This table gathers calculated values of minimum direct gap, electron affinity and ionisation energy for 9 films with (010) faces. The calculations used PBE+D3(BJ) and were run in CP2K 2026.2. Before the calculations, the structures were relaxed using PBE.

<table>
<tr><th>crystal</th><th>crystal structure</th><th>film</th><th>minimum direct gap (eV)</th><th>electron affinity (eV)</th><th>ionisation energy (eV)</th></tr>
<tr><td>Ba3Zn2As4(010)</td><td>C2/m</td><td>4.5 Å</td><td>0.4</td><td>2.28</td><td>2.668</td></tr>
<tr><td>La4S5O(010)</td><td>Cm</td><td>6.4 Å</td><td>2.1</td><td>2.42</td><td>4.438</td></tr>
<tr><td>MgSiN2(010)</td><td>Pna2_1</td><td>9.7 Å</td><td>3.2</td><td>2.69</td><td>5.623</td></tr>
<tr><td>Mg3Zn2O5(010)</td><td>Immm</td><td>6.4 Å</td><td>2.3</td><td>2.87</td><td>5.178</td></tr>
<tr><td>AlGa2InP4(010)</td><td>Cm</td><td>4.0 Å</td><td>2.1</td><td>3.68</td><td>5.715</td></tr>
<tr><td>Mg3ZnO4(010)</td><td>C2/m</td><td>4.5 Å</td><td>0.5</td><td>3.74</td><td>4.212</td></tr>
<tr><td>GaIn2AsP2(010)</td><td>Imm2</td><td>8.3 Å</td><td>0.9</td><td>4.08</td><td>5.028</td></tr>
<tr><td>Mg2ZnO3(010)</td><td>C2/m</td><td>4.5 Å</td><td>0.9</td><td>4.17</td><td>4.963</td></tr>
<tr><td>CdHg4TeSe4(010)</td><td>Imm2</td><td>4.5 Å</td><td>1.1</td><td>4.23</td><td>5.313</td></tr>
</table>

In this set, the minimum direct gap spans 0.4 eV (Ba3Zn2As4(010)) to 3.2 eV (MgSiN2(010)). As a general tendency, the ionisation energy is higher in crystals whose minimum direct gap is larger. La4S5O(010) and GaIn2AsP2(010) go against this trend: La4S5O(010) has the larger minimum direct gap of the two (2.1 eV against 0.9 eV), yet its ionisation energy is lower (4.438 eV against 5.028 eV). The 4 crystals that contain zinc have a mean minimum direct gap of 1.0 eV, compared with 1.9 eV for the rest.